## Crystals of two elements and their formation energy, density of states near the Fermi level and volume per atom

In this section we compare 6 crystals of two elements. With PBE in SIESTA 5.4.2, we calculate their formation energy, density of states near the Fermi level and volume per atom, which the table lists.

```
crystal         formation energy (eV/atom)  DOS within 0.2 eV of the Fermi level (states/eV per atom)  volume per atom (Å³)
NiRu5 (P-6m2)                       0.0491                                                       1.01                 13.45
Pt2Rh (Immm)                       −0.0078                                                       2.01                 15.10
FeNi3 (Pmmn)                       −0.0853                                                       0.88                 11.15
Ni5Ge3 (Cmmm)                      −0.1871                                                       0.61                 12.24
PdPb2 (I4/mcm)                     −0.1963                                                       0.51                 24.68
Al3Ni5 (Cmmm)                      −0.5792                                                       0.50                 11.66
```

The highest formation energy we find is that of NiRu5, 0.0491 eV/atom, and the lowest formation energy is that of Al3Ni5, −0.5792 eV/atom. Crystals with a higher density of states near the Fermi level tend to have a higher formation energy as well. Pt2Rh does not follow this trend. Its density of states near the Fermi level is higher than that of NiRu5 (2.01 states/eV per atom against 1.01 states/eV per atom), but its formation energy is lower (−0.0078 eV/atom against 0.0491 eV/atom).